Here 8 crystals that contain tin are set side by side by their transverse speed of sound, volume per atom, longitudinal speed of sound and Poisson's ratio. Every value was computed with PBE using VASP.

| crystal | structure | transverse speed of sound (km/s) | volume per atom (Å³) | longitudinal speed of sound (km/s) | Poisson's ratio |
|---|---|---|---|---|---|
| SiGe2SnO8 | Pmmm | 4.532 | 10.1 | 7.97 | 0.2612 |
| SiGe2SnO8 | P2 | 4.331 | 9.8 | 7.82 | 0.2788 |
| CaSnO3 | R-3 | 3.335 | 13.9 | 6.26 | 0.3020 |
| Ca4SnPbO8 | P2/m | 3.289 | 13.9 | 5.95 | 0.2802 |
| ZnSnO3 | R32 | 2.791 | 11.9 | 5.82 | 0.3504 |
| Sn4AsP3 | Pm-3m | 2.493 | 22.6 | 4.51 | 0.2803 |
| PtSn3S8 | R-3m | 2.371 | 23.7 | 4.00 | 0.2295 |
| SnPb3Te4 | Pm-3m | 1.824 | 34.7 | 3.13 | 0.2436 |

The largest volume per atom in the table belongs to SnPb3Te4, at 34.7 Å³, while SiGe2SnO8 (P2) sits at the other end with 9.8 Å³. The volume per atom and the longitudinal speed of sound tend to pull in opposite directions: where the volume per atom is larger, the longitudinal speed of sound is usually lower. The trend does not always hold. CaSnO3 has a larger volume per atom than ZnSnO3 (13.9 Å³ against 11.9 Å³), yet its longitudinal speed of sound is higher: 6.26 km/s compared with 5.82 km/s. Among the 5 entries that contain oxygen, the mean volume per atom is 11.9 Å³, while for the others it is 27.0 Å³.